### Calculated volume per atom, shear modulus, bulk modulus and minimum optical phonon frequency of crystals of space group Imm2 that contain phosphorus

Calculated values of volume per atom, shear modulus, bulk modulus and minimum optical phonon frequency are given below for 9 crystals of space group Imm2 that contain phosphorus. All were obtained with PET-MAD-S 1.6 using UPET.

```
crystal	volume per atom (Å³)	shear modulus (GPa)	bulk modulus (GPa)	min. optical phonon at Γ (cm⁻¹)
In3AsPN	22.6	33.57	79	52
AlGaTlP3	22.6	39.45	73	58
Al5As3P2	21.9	42.87	72	81
Ga3AsPN	17.7	57.80	97	82
Al3AsPN	17.2	60.04	101	116
Al3AsP2	21.3	45.00	75	116
TaNb5P6	15.9	99.20	170	120
Ta2AsP	16.5	105.09	171	122
Nb2AsP	16.8	93.18	163	158
```

The highest minimum optical phonon frequency in the table is found for Nb2AsP (158 cm⁻¹), the lowest for In3AsPN (52 cm⁻¹). Where the minimum optical phonon frequency is higher, the shear modulus is, as a rule, higher too. An exception is formed by Al3AsP2 and Ga3AsPN: the minimum optical phonon frequency of Al3AsP2 (116 cm⁻¹) is higher than that of Ga3AsPN (82 cm⁻¹), yet its shear modulus (45.00 GPa) is lower than that of Ga3AsPN (57.80 GPa). The series Al3AsPN 116 cm⁻¹, Ga3AsPN 82 cm⁻¹, In3AsPN 52 cm⁻¹ differs only in one element, taken successively further down its group. The minimum optical phonon frequency decreases at every step.